### Calculated change in volume per atom and distance to the site's neighbours of point defects in crystals that contain carbon

For each of 8 point defects in crystals that contain carbon, the change in volume per atom and distance to the site's neighbours were calculated with PBEsol using GPAW 26.7.0 and are given in the table below.

| crystal | crystal structure | defect | change in volume (%) | mean distance to neighbours (Å) |
|---|---|---|---|---|
| TiTa5C6 | Cmmm | 16.7% Ge | 25.715 | 2.7877 |
| NbSi3C4 | P3m1 | 6.25% N | -0.498 | 1.9461 |
| Si3Ge2C | Imm2 | 16.7% Ga, +1.6% biaxial strain in the (001) plane | 1.993 | 2.2340 |
| Hf3Ta2C5 | Immm | 20% B | 1.763 | 2.2975 |
| HfSiC2 | P3m1 | 16.7% P | 9.023 | 2.3328 |
| CO2 | P4_12_12 | 25% B | 4.967 | 1.4613 |
| ZrHf2C2N | P3m1 | 25% Sn, +2.4% biaxial strain in the (0001) plane | 0.438 | 2.3828 |
| Ti3AlC | Pm-3m | Ge-doped, cell of 40 atoms | -0.342 | 2.9006 |

No clear relation between the distance to the site's neighbours and the change in volume per atom is apparent in these data. The change in volume per atom ranges from -0.498 % for NbSi3C4 with 6.25% N to 25.715 % for TiTa5C6 with 16.7% Ge.